The following table contains calculated volume per atom, density and maximum atomic spin moment for 11 crystals of three elements. The calculations were done with PBE in the unnamed plane-wave code. Unlike the other columns, the mean atomic mass was not calculated but obtained from the formula.

\begin{tabular}{lrrrrr}
\hline
crystal & structure & mean atomic mass (u) & volume per atom (Å³) & density (g/cm³) & max. spin moment of an atom (μB) \\
\hline
MnFe4Pd11 & Cm & 90.6 & 14.7 & 10.259 & 3.74 \\
FeNi5O6 & C2/m & 37.1 & 9.6 & 6.441 & 3.59 \\
Zn5FeO6 & Cm & 39.9 & 12.4 & 5.338 & 3.29 \\
MnNi6Pt & P4/mmm & 75.3 & 11.8 & 10.586 & 3.23 \\
Fe7Co4Pd3 & P4/mmm & 67.6 & 12.6 & 8.927 & 3.07 \\
MnFeAs & P-62m & 61.9 & 13.0 & 7.903 & 3.00 \\
Mn3Fe7Co4 & P4/mmm & 56.5 & 11.4 & 8.226 & 2.81 \\
Mn3SnAs & R-3m & 71.7 & 18.6 & 6.414 & 2.62 \\
Mn2HgSi & P4/mmm & 84.6 & 14.2 & 9.864 & 2.34 \\
FeCoB2 & Cc & 34.1 & 7.8 & 7.229 & 1.02 \\
NiAgO2 & R-3m & 49.6 & 11.7 & 7.045 & 0.74 \\
\hline
\end{tabular}

There is a general tendency for the mean atomic mass to be higher when the density is higher. The tendency does not hold for Mn3Fe7Co4 and Mn3SnAs. The density of Mn3Fe7Co4 is higher (8.226 g/cm³, against 6.414 g/cm³ for Mn3SnAs). Its mean atomic mass is lower (56.5 u, against 71.7 u). The lower density of Mn3SnAs compared with Mn3Fe7Co4 comes from its volume per atom, 18.6 Å³ against 11.4 Å³. This outweighs the heavier atoms of Mn3SnAs. Of the crystals in the table, MnNi6Pt has the highest density (10.586 g/cm³) and Zn5FeO6 the lowest (5.338 g/cm³). Of the crystals in the table, 3 contain oxygen. Their mean density is 6.275 g/cm³, while that of the others is 8.676 g/cm³. A similar density does not imply a similar mean atomic mass, as FeNi5O6 and Mn3SnAs show: their densities are 6.441 g/cm³ and 6.414 g/cm³, their mean atomic masses 37.1 u and 71.7 u.